**Surface energy, mean nearest-neighbour distance and band gap across films that contain aluminium**

Here are 7 films that contain aluminium with their surface energy, mean nearest-neighbour distance and band gap. These values come from PBEsol calculations run in VASP.

```
crystal          crystal structure    film  surface energy (J/m²)  mean nearest-neighbour distance (Å)  band gap (eV)
Al2PN(11-20)                   R3m   3.4 Å                  0.526                                 1.93            2.7
AlGa4Sb5(11-20)                R3m   6.5 Å                  0.596                                 2.65            0.0
GaAlP2(11-20)                  R3m   3.9 Å                  0.755                                 2.29            2.0
Al3Cu2(0001)                 P-3m1  10.0 Å                  1.375                                 2.49            0.0
AlNiCu(110)                   I4mm   4.1 Å                  1.660                                 2.40            0.0
TiAl2Co2(110)                 I4mm   7.9 Å                  2.145                                 2.40            0.0
Al2CoNi(010)                Pmc2_1  14.8 Å                  2.235                                 2.35            0.0
```

The largest mean nearest-neighbour distance in the table belongs to AlGa4Sb5(11-20) (2.65 Å). The smallest belongs to Al2PN(11-20) (1.93 Å). On the whole, band gap and mean nearest-neighbour distance move in opposite directions here. Where the band gap is larger, the mean nearest-neighbour distance is usually smaller.